## Density and minimum optical phonon frequency of crystals of space group Amm2

Calculations with PET-OMat-S in UPET gave the density and minimum optical phonon frequency of 9 crystals of space group Amm2, which are listed in the table.

\begin{tabular}{lrr}
\hline
crystal & density (g/cm³) & min. optical phonon at Γ (cm⁻¹) \\
\hline
NiPt5Si3 & 14.304 & 40.74 \\
Zr3Ta3In4 & 9.926 & 50.24 \\
Zr3Ta2CN4 & 9.768 & 69.27 \\
Hf2MnAl2Mo & 9.320 & 73.07 \\
Zr2TiTaN2 & 8.341 & -92.55 \\
Ti3Mn3InAs & 6.731 & -29.00 \\
AlGa7Ag4 & 6.530 & 27.34 \\
GeSnO3 & 5.709 & -218.75 \\
TiWO5 & 5.499 & -364.01 \\
\hline
\end{tabular}

The minimum optical phonon frequency was highest for Hf2MnAl2Mo and lowest for TiWO5, with values of 73.07 cm⁻¹ and -364.01 cm⁻¹. A higher minimum optical phonon frequency tended to go with a higher density in this table.

Not every pair followed it. Hf2MnAl2Mo had a higher minimum optical phonon frequency than NiPt5Si3 (73.07 cm⁻¹ against 40.74 cm⁻¹), but a density of 9.320 g/cm³, which was lower than the 14.304 g/cm³ of NiPt5Si3. Another exception was found for AlGa7Ag4, which had a higher minimum optical phonon frequency than Zr2TiTaN2 (27.34 cm⁻¹ and -92.55 cm⁻¹) but a density that was lower (6.530 g/cm³ and 8.341 g/cm³). The mean minimum optical phonon frequency was -161.85 cm⁻¹ for the 3 crystals that contain titanium and 6.98 cm⁻¹ for the rest. Imaginary phonon frequencies were listed in the table as negative numbers. Where one appeared, the structure was not stable in the form given.